**Overview of the calculated volume per atom, formation energy and net spin moment per atom of crystals of space group P2/m that contain platinum**

The table collects the calculated volume per atom, formation energy and net spin moment per atom of 6 crystals of space group P2/m that contain platinum, obtained with PBE as implemented in SIESTA 5.4.2.

```
crystal   volume per atom (Å³)  formation energy (eV/atom)  net moment per atom (μB)
FeNiPdPt                 13.69                      -0.121                      1.14
Fe2NiPt                  12.84                      -0.091                      1.64
FeCoNiPt                 12.59                      -0.085                      1.40
FeNiPtIr                 13.56                      -0.066                      1.10
Ni5Pt                    11.89                      -0.019                      0.60
Ni3Pt                    12.48                       0.048                      0.54
```

Values of the volume per atom range from 11.89 Å³ for Ni5Pt to 13.69 Å³ for FeNiPdPt. Crystals with a higher formation energy tend to have a smaller volume per atom. The tendency does not hold for FeNiPtIr and Fe2NiPt. With a formation energy of -0.066 eV/atom, FeNiPtIr exceeds Fe2NiPt (-0.091 eV/atom), but its volume per atom, 13.56 Å³, is larger than that of Fe2NiPt, 12.84 Å³. With PBE, volumes are in general slightly overestimated, so that the densities come out slightly too low.